# Fermi velocity and density of states near the Fermi level of crystals that contain aluminium

The table below lists Fermi velocity and density of states near the Fermi level for 7 crystals that contain aluminium. These are calculated values, obtained with PBEsol+SOC using FLEUR. For the structures themselves, a relaxation with r2SCAN was done first, and these calculations start from it.

```
crystal	structure	mean Fermi velocity (×10⁵ m/s)	DOS within 0.2 eV of the Fermi level (states/eV per atom)
AlPd	R-3m	9.6	0.28
AlAg	R-3m	9.1	0.35
AlCu	R-3m	8.7	0.35
AlAu	R-3m	10.2	0.36
Al3Co	P4/mmm	5.7	0.45
Al2SbP	P4/mmm	6.0	0.50
Al3Mo	P4/mmm	5.5	0.55
```

Of all the entries, AlAu comes out with the highest Fermi velocity (10.2 ×10⁵ m/s) and Al3Mo with the lowest (5.5 ×10⁵ m/s). If you compare Fermi velocities and densities of states near the Fermi level, the crystals with the higher Fermi velocities mostly have the lower densities of states near the Fermi level. An example that does not fit is AlAu against AlAg: 10.2 ×10⁵ m/s against 9.1 ×10⁵ m/s in Fermi velocity, but 0.36 states/eV per atom against 0.35 states/eV per atom in density of states near the Fermi level, so the density of states near the Fermi level of AlAu is higher. In AlCu 8.7 ×10⁵ m/s, AlAg 9.1 ×10⁵ m/s, AlAu 10.2 ×10⁵ m/s, where only one element moves down its group, the Fermi velocity goes up at each step.